Table of substitution energy and change in volume per atom for phosphorus-doped crystals

Consider 6 phosphorus-doped crystals. For each of them, substitution energy and change in volume per atom were calculated with LDA, using SIESTA 5.4.2, and the results are collected in the table.

\begin{tabular}{lrrrr}
\hline
crystal & crystal structure & defect & substitution energy (eV) & change in volume (\%) \\
\hline
CdS & wurtzite & P-doped, +0.75\% biaxial strain in the (0001) plane, cell of 36 atoms & 2.64 & 0.0 \\
TaMoSe2S2 & P3m1 & P-doped, cell of 24 atoms & 2.25 & 0.0 \\
Mo2Te3S & P3m1 & P-doped, cell of 24 atoms & 1.41 & -0.3 \\
WMoTeS3 & P3m1 & P-doped, cell of 24 atoms & 1.74 & -0.6 \\
Mg2Si & antifluorite & P-doped, cell of 24 atoms & -0.94 & -0.8 \\
HgTe & zinc blende & P-doped, cell of 32 atoms & 0.78 & -2.5 \\
\hline
\end{tabular}

The substitution energy ranges from -0.94 eV for P-doped Mg2Si up to 2.64 eV for P-doped CdS. If the rows are compared pairwise, the one with the larger change in volume per atom usually also has the higher substitution energy. P-doped Mo2Te3S runs against this trend. Its change in volume per atom is larger than that of P-doped WMoTeS3 (-0.3 % against -0.6 %), yet its substitution energy is lower (1.41 eV against 1.74 eV).

Here the defects carry no charge, and the energies assume atoms are exchanged with the pure elements.